For 7 crystals that contain aluminium, the table lists refractive index at 589 nm, extinction coefficient at 193 nm and band gap as calculated at the TASK level in VASP 6.6.1. The geometries come from a prior relaxation with HSE06. The mean atomic mass column comes from the formula alone, not from the calculations.

<table>
<tr><th>crystal</th><th>refractive index at 589 nm</th><th>extinction coefficient at 193 nm</th><th>band gap (eV)</th><th>mean atomic mass (u)</th></tr>
<tr><td>Al3B3SbP2N3 (P31m)</td><td>2.9</td><td>1.554</td><td>1.36</td><td>28.3</td></tr>
<tr><td>YAlO3 (cubic perovskite)</td><td>1.9</td><td>0.364</td><td>4.23</td><td>32.8</td></tr>
<tr><td>LaYAl2O6 (P4/mmm)</td><td>2.0</td><td>0.444</td><td>4.51</td><td>37.8</td></tr>
<tr><td>LaAlO3 (cubic perovskite)</td><td>2.0</td><td>0.470</td><td>4.86</td><td>42.8</td></tr>
<tr><td>Al2TeS2 (I4_1md)</td><td>2.2</td><td>1.165</td><td>3.82</td><td>49.1</td></tr>
<tr><td>AlGaTeS2 (Imm2)</td><td>2.3</td><td>1.297</td><td>2.98</td><td>57.7</td></tr>
<tr><td>AlGaTeS2 (Pmm2)</td><td>2.3</td><td>1.527</td><td>3.26</td><td>57.7</td></tr>
</table>

Where the extinction coefficient at 193 nm is higher, the refractive index at 589 nm tends to be higher too. Al3B3SbP2N3 and AlGaTeS2 (Pmm2) have nearly the same extinction coefficient at 193 nm (1.554 and 1.527) but clearly different refractive index at 589 nm (2.9 and 2.3).